**Crystals that contain germanium: elastic constant C11, density, bulk modulus and mean nearest-neighbour distance from calculation**

The elastic constant C11, density, bulk modulus and mean nearest-neighbour distance shown for these 7 crystals that contain germanium are calculated values, obtained with r2SCAN in the unnamed plane-wave code.

```
crystal           structure  C11 (GPa)  density (g/cm³)  bulk modulus (GPa)  mean nearest-neighbour distance (Å)
CaGeO3     cubic perovskite     362.12              5.1               205.8                               2.0210
GeSe              rock salt     173.96              5.7                62.5                               2.8096
SrGe2PbO6            P4/mmm     316.34              8.0               193.0                               2.0640
LuNbGe2O8             I-4m2     364.92              6.4               206.2                               1.8096
CdRe3Ge2             P6/mmm     361.52             12.6               197.0                               2.6259
GeS               rock salt     184.64              4.4                68.0                               2.6974
Ru4Si3Ge                 R3     375.05              8.7               211.7                               2.3948
```

Sorting the table by mean nearest-neighbour distance reveals a broad trend: crystals with a larger mean nearest-neighbour distance mostly have a lower elastic constant C11. The rule does not hold for every pair. Ru4Si3Ge has a larger mean nearest-neighbour distance than CaGeO3 (2.3948 Å against 2.0210 Å), yet a higher elastic constant C11 (375.05 GPa against 362.12 GPa).